**Calculated density of states near the Fermi level and work function of films with (010) faces**

The 8 films with (010) faces in the table below were treated with r2SCAN in VASP, and their calculated density of states near the Fermi level and work function are listed. All calculations were carried out on structures relaxed beforehand with PBEsol.

```
crystal	crystal structure	film	DOS within 0.2 eV of the Fermi level (states/eV per atom)	work function (eV)
Al5CoNi(010)	Cm	5.6 Å	0.6	4.4
TiIrSi2(010)	P2_1/m	6.0 Å	0.6	4.7
Pt2Te3Se(010)	Cm	4.0 Å	0.6	4.3
PdPtSi2(010)	Pmc2_1	18.0 Å	0.4	4.8
W3Mo(010)	Immm	4.5 Å	0.9	4.6
NaO2(010)	Pnnm	8.3 Å	1.0	5.1
Al4RuMo(010)	Cmmm	16.9 Å	0.6	3.8
CuSe2(010)	Pnnm	15.3 Å	0.5	5.2
```

For the crystals in the table, the density of states near the Fermi level and the work function appear to be unrelated. Of the crystals considered, CuSe2(010) has the largest work function, at 5.2 eV, whereas Al4RuMo(010), at 3.8 eV, has the smallest.